The table below lists the electron affinity and net spin moment per atom of 14 films with (001) faces that contain oxygen, all calculated with PBEsol in VASP 6.6.1.

| crystal | crystal structure | film | electron affinity (eV) | net moment per atom (μB) |
|---|---|---|---|---|
| Ba2CuP2O8(001) | – | 13 Å, O at the surface | 4.6 | 0.077 |
| Ba2CuP2S2O6(001) | – | 13 Å, S at the surface | 6.2 | 0.077 |
| Hf3V2O10(001) | – | 8 Å, V at the surface | 4.1 | 0.133 |
| HfVO4(001) | P2_1 | 9.9 Å | 2.7 | 0.167 |
| SrNiO2(001) | Cmcm | 7.4 Å | 3.2 | 0.250 |
| Na2LiNi3O6(001) | P-1 | 6.2 Å | 3.4 | 0.250 |
| Ta2CoO6(001) | P4_2/mnm | 4.5 Å | 7.6 | 0.333 |
| NiWO4(001) | P2/c | 7.4 Å | 6.0 | 0.333 |
| YCrO3(001) | Pnma | 7.8 Å | 3.5 | 0.600 |
| CrO2(001) | P4_2/mnm | 5.8 Å | 5.6 | 0.667 |
| TaFeO4(001) | P2_1/c | 5.1 Å | 5.8 | 0.832 |
| MnWO4(001) | P2/c | 10.0 Å | 4.5 | 0.833 |
| MnO2(001) | Pnma | 7.0 Å | 6.1 | 1.000 |
| GdScO3(001) | Pnma | 10.9 Å | 2.7 | 1.400 |

In this table, the electron affinity and the net spin moment per atom show no clear relation to each other.